In the table below are the net spin moment per atom and mean nearest-neighbour distance of 12 crystals that contain nickel. These values were not taken from elsewhere but calculated by us with PBE in SIESTA 5.4.2. The mean atomic mass in the table is not a result of the calculations but follows directly from the formula.

| crystal | structure | mean atomic mass (u) | net moment per atom (μB) | mean nearest-neighbour distance (Å) |
|---|---|---|---|---|
| CoNi2RuSi4 | Pm | 49 | 0.035 | 2.329 |
| Fe4NiPd2Pt | C2/m | 86 | 1.675 | 2.623 |
| NiS | rock salt | 45 | 0.000 | 2.371 |
| Fe4Co3Ni | Im-3m | 57 | 2.163 | 2.473 |
| In3Co2Ni | P-3m1 | 87 | 0.302 | 2.723 |
| NiAgO2 | P6_3/mmc | 50 | 0.232 | 2.004 |
| BaNiF4 | Cmc2_1 | 45 | 0.333 | 2.118 |
| MnNi4Pd2Pt | Pmmm | 87 | 0.905 | 2.606 |
| Co2NiIr | P4/mmm | 92 | 1.054 | 2.516 |
| NaNiO2 | P6_3/mmc | 28 | 0.250 | 2.023 |
| CoNi2Cu2Rh | Pmm2 | 68 | 0.615 | 2.498 |
| Al2CoNi | P4/mmm | 43 | 0.138 | 2.485 |

The table suggests that a larger mean nearest-neighbour distance goes, more often than not, with a higher mean atomic mass. Against this trend, Al2CoNi combines a larger mean nearest-neighbour distance than NiAgO2 (2.485 Å versus 2.004 Å) with a mean atomic mass that is lower (43 u versus 50 u). Among these crystals, In3Co2Ni has the largest mean nearest-neighbour distance, at 2.723 Å, while NiAgO2 has the smallest, at 2.004 Å.